For this report, the minimum direct gap and ionisation energy of 13 films with (110) faces were calculated with PBE+D3(BJ) using VASP 6.6.1, and the results are collected in the following table. These calculations start from crystal structures which had been relaxed with PBE beforehand.

\begin{tabular}{lrrrr}
\hline
crystal & crystal structure & film & minimum direct gap (eV) & ionisation energy (eV) \\
\hline
SiO2(110) & C222\_1 & 4.4 Å & 5.337 & 8.349 \\
AlN(110) & zinc blende & 4.7 Å & 2.095 & 5.165 \\
MgO(110) & rock salt & 10.5 Å & 2.015 & 4.651 \\
CaO(110) & rock salt & 8.6 Å & 1.982 & 3.521 \\
SnSiO4(110) & I4\_1/amd & 7.0 Å & 1.682 & 7.848 \\
AgGaS2(110) & I-42d & 8.2 Å & 1.668 & 5.961 \\
CdTe(110) & zinc blende & 7.0 Å & 1.476 & 5.282 \\
AlCuTe2(110) & I-42d & 8.6 Å & 1.282 & 5.019 \\
Li3As(110) & Fm-3m & 19.5 Å & 1.180 & 3.934 \\
CdSe(110) & zinc blende & 13.2 Å & 1.112 & 5.705 \\
InAgSe2(110) & I-42d & 8.8 Å & 1.032 & 5.615 \\
ZnGeP2(110) & I-42d & 5.8 Å & 0.475 & 5.402 \\
InAs(110) & zinc blende & 19.7 Å & 0.269 & 4.823 \\
\hline
\end{tabular}

There is no clear link between the ionisation energy and the minimum direct gap in the data collected here.